### Calculated density of states near the Fermi level and net spin moment per atom for crystals that contain silicon

For 10 crystals that contain silicon, we compute the density of states near the Fermi level and net spin moment per atom with LDA, using Quantum ESPRESSO, and collect the results in the table below. We first relax all structures with PBEsol and then carry out the calculations on them.

```
crystal,DOS within 0.2 eV of the Fermi level (states/eV per atom),net moment per atom (μB)
MnSi (P2_13),0.90,0.34
HfCoNiSi2 (I-4m2),0.75,0.00
VNiSi (half-Heusler),1.39,0.27
MnGa2SiO6 (P-6m2),0.18,0.42
CoNi2Ir3Si3 (I-4m2),1.08,0.15
CdCoIrSi (P4mm),0.54,0.00
Mn4Co2SiGe (P-4m2),0.81,0.75
CoSi2 (P6/mmm),0.99,0.00
VPtSi (half-Heusler),0.87,0.32
TiSiSnC (Pmm2),1.03,0.00
```

In this table, the net spin moment per atom and the density of states near the Fermi level show no clear relation. The mean net spin moment per atom is 0.50 μB for the 3 crystals that contain manganese, compared with 0.11 μB for the rest of the table.